Computed surface energy and mean nearest-neighbour distance of films with (110) faces

For 9 films with (110) faces, surface energy and mean nearest-neighbour distance were calculated with SevenNet-0 in SevenNet. The table sums up what came out.

| crystal | crystal structure | film | surface energy (J/m²) | mean nearest-neighbour distance (Å) |
|---|---|---|---|---|
| InAs(110) | zinc blende | 4.3 Å | 0.35 | 2.646 |
| Al3Cu(110) | P4/mmm | 5.9 Å | 0.77 | 2.619 |
| InAgSe2(110) | I-42d | 8.6 Å | 0.24 | 2.592 |
| AlCo(110) | CsCl type | 6.0 Å | 2.09 | 2.423 |
| RuSi(110) | CsCl type | 4.1 Å | 0.98 | 2.417 |
| HfCoIrSi2(110) | Cmme | 4.8 Å | 1.51 | 2.359 |
| Zr2HfCN2(110) | I4mm | 6.9 Å | 1.38 | 2.252 |
| WB(110) | I4_1/amd | 5.6 Å | 2.35 | 2.077 |
| FeCoNi2B2(110) | Fmm2 | 7.3 Å | 2.14 | 2.020 |

- The mean nearest-neighbour distance is largest for InAs(110), at 2.646 Å, and smallest for FeCoNi2B2(110), at 2.020 Å.
- Sorting by surface energy mostly sorts by mean nearest-neighbour distance in reverse: crystals with a higher surface energy generally show a smaller mean nearest-neighbour distance.
- AlCo(110) and Zr2HfCN2(110) are a case where it does not hold. AlCo(110) has 2.09 J/m² for surface energy and Zr2HfCN2(110) has 1.38 J/m², yet the mean nearest-neighbour distance of AlCo(110) is larger, at 2.423 Å against 2.252 Å.